### Electron affinity, ionisation energy and minimum direct gap of films that contain sulfur

We calculate the electron affinity, ionisation energy and minimum direct gap of 14 films that contain sulfur with LAK, using VASP, and collect the results below. The crystal structures come from an earlier relaxation with r2SCAN.

| crystal | crystal structure | film | electron affinity (eV) | ionisation energy (eV) | minimum direct gap (eV) |
|---|---|---|---|---|---|
| Na3SbS4(001) | I-43m | 17.8 Å | 3.862 | 6.6 | 2.756 |
| CdS(11-20) | wurtzite | 4.1 Å | 3.689 | 6.5 | 2.808 |
| PbSO3(010) | P2_1/m | 10.8 Å | 2.924 | 6.4 | 3.468 |
| MgHg2S3(11-20) | P3m1 | 4.1 Å | 3.970 | 6.2 | 2.233 |
| Ga2SeS(110) | Pmn2_1 | 10.4 Å | 3.963 | 5.9 | 1.906 |
| HgS(110) | zinc blende | 4.2 Å | 4.283 | 5.8 | 1.512 |
| HgPbS2(11-20) | R3m | 8.2 Å | 3.587 | 5.4 | 2.025 |
| Li2S(11-20) | P6_3/mmc | 5.8 Å | 1.981 | 5.3 | 3.357 |
| KSbS2(001) | C2/c | 14.6 Å | 3.202 | 4.9 | 1.671 |
| RbYS2(11-20) | R-3m | 8.2 Å | 1.841 | 4.8 | 2.963 |
| PbS(11-20) | P6_3mc | 8.2 Å | 3.162 | 4.8 | 1.932 |
| KBiS2(11-20) | R-3m | 12.3 Å | 2.241 | 4.6 | 2.413 |
| Na2S(111) | antifluorite | 11.3 Å | 1.297 | 4.3 | 3.007 |
| K2S(111) | antifluorite | 4.3 Å | 1.140 | 3.3 | 2.352 |

The ionisation energy ranges from 3.3 eV for K2S(111) up to 6.6 eV for Na3SbS4(001). In general, where the electron affinity is larger, the ionisation energy is higher too. HgS(110) and CdS(11-20) go the other way. HgS(110) has the larger electron affinity, 4.283 eV against 3.689 eV, and still its ionisation energy is lower, 5.8 eV against 6.5 eV.